## Crystals of space group I4/mmm compared by densities

For this exercise we calculated the densities of 17 crystals of space group I4/mmm with PBE, using VASP 6.6.1, and collected the results in the table. The mean atomic mass is included for comparison. It is taken from the formula and does not depend on the calculations.

```
crystal,mean atomic mass (u),density (g/cm³)
Mg,24.30,1.8
Rb3Ba,98.43,2.0
K2Ge,50.28,2.1
K2Nb2O,56.00,2.9
SiO3,19.02,3.7
AlN,20.49,4.0
Si2Ge,42.93,4.3
Ti,47.87,4.6
Si2As2O,44.40,4.6
LiTi2Ga4,54.51,5.3
GaGe2,71.66,5.5
Zr2VSe3,78.38,5.7
AlIn3,92.86,6.2
YbC2,65.69,7.7
ScPb2,153.12,9.4
Mo3Pb,123.76,11.7
Au2Mo,163.30,15.8
```

The density is highest for Au2Mo, at 15.8 g/cm³, and lowest for Mg, at 1.8 g/cm³. In most cases, the crystal with the higher density also has the higher mean atomic mass. Compare Ti with Rb3Ba. Although Ti has the higher density of the two (4.6 g/cm³ against 2.0 g/cm³), its mean atomic mass of 47.87 u is lower than the 98.43 u of Rb3Ba. Compared with Ti, the crystal Rb3Ba has heavier atoms but is still less dense. Its atoms take up more room, 83.8 Å³ against 17.3 Å³ per atom. With density equal to mean atomic mass divided by volume per atom, the larger volume explains the difference completely.